The table lists the band gaps of 16 crystals of space group Pnma that contain oxygen, calculated with PBEsol in CP2K 2026.2. The mean atomic mass is not a calculated result. It follows directly from the formula.

```
crystal  band gap (eV)  mean atomic mass (u)
SiO2               5.7                    20
ScAlO3             4.7                    24
LaGaO3             3.5                    51
ZrO2               4.2                    41
YAlO3              5.7                    33
WO3                0.7                    58
LaVO3              0.0                    48
SrSnO3             1.8                    51
LaLuO3             4.4                    72
LuGaO3             3.6                    59
SO3                1.1                    20
LaFeO3             0.0                    49
WPO5               0.0                    42
VInO3              0.0                    43
SrNbO3             0.0                    46
CaTiO3             2.4                    27
```

Sorting the rows by band gap leaves the mean atomic mass without any recognisable pattern.